Crystals of space group C2/c that contain oxygen: volume per atom, band gap and formation energy

For this table we took 7 crystals of space group C2/c that contain oxygen and ran LDA calculations in CP2K to get their volume per atom, band gap and formation energy. We did not compute the mean atomic mass. We just read it off the chemical formula.

```
crystal	volume per atom (Å³)	mean atomic mass (u)	band gap (eV)	formation energy (eV/atom)
SnO2	15.59	50	1.31	-1.5345
CaGeSnO5	12.32	39	2.93	-2.3618
Ga2Ge2O7	11.59	36	2.98	-1.9933
CaSiSnO5	11.80	33	3.69	-2.7733
Al2Ge2O7	11.05	28	3.91	-2.5728
Sc2Ge2O7	11.90	32	4.58	-2.8798
CO2	7.44	15	6.96	-1.0821
```

On the whole, mean atomic mass and volume per atom moved together here. Where the mean atomic mass was higher, the volume per atom was mostly larger. Ga2Ge2O7 and Sc2Ge2O7 were among the cases that broke the trend. With 36 u, Ga2Ge2O7 had a mean atomic mass that was higher than the 32 u of Sc2Ge2O7, and still its volume per atom of 11.59 Å³ was smaller than the 11.90 Å³ of Sc2Ge2O7. Looking down the volume per atom column, SnO2 came out on top with 15.59 Å³, while CO2 was at the other end with 7.44 Å³. The 3 crystals that contain tin had a mean volume per atom of 13.24 Å³, compared with 10.50 Å³ for the others.